The table below gives the elastic constant C11 and shear modulus for 9 crystals that contain bismuth. All numbers come from PET-OMat-S calculations run in UPET.

```
crystal           structure  C11 (GPa)  shear modulus (GPa)
Sr2MnBiO6             Fm-3m     224.41                 60.6
TlBiO3     cubic perovskite     191.51                 50.3
InNi3AuBi              P3m1     156.94                 23.6
Th2BiN2              I4/mmm     130.49                 36.3
YPdBi          half-Heusler     118.02                 38.7
PtBi4                P4/nbm     107.27                 15.8
Ag2Au3Bi                R32     104.54                 20.7
LiPd2Bi              P4/mmm      88.81                 16.5
Ca4Bi2O              I4/mmm      87.20                 28.6
```

Crystals with a higher elastic constant C11 tend to have a higher shear modulus as well. This is a general trend and not a strict rule. One exception can be seen when PtBi4 is compared with Ca4Bi2O. PtBi4 has the higher elastic constant C11, 107.27 GPa against 87.20 GPa. But its shear modulus is lower, 15.8 GPa against 28.6 GPa.

The tendency also fails for InNi3AuBi and YPdBi. InNi3AuBi has an elastic constant C11 of 156.94 GPa, while YPdBi has 118.02 GPa. So InNi3AuBi has the higher elastic constant C11. Its shear modulus is lower, though, with 23.6 GPa against 38.7 GPa for YPdBi. A mean shear modulus of 46.5 GPa is found for the 3 crystals that contain oxygen. The remaining crystals give a mean of 25.3 GPa. The table spans values of the shear modulus from 15.8 GPa to 60.6 GPa. The top value is found for Sr2MnBiO6. The bottom value is found for PtBi4.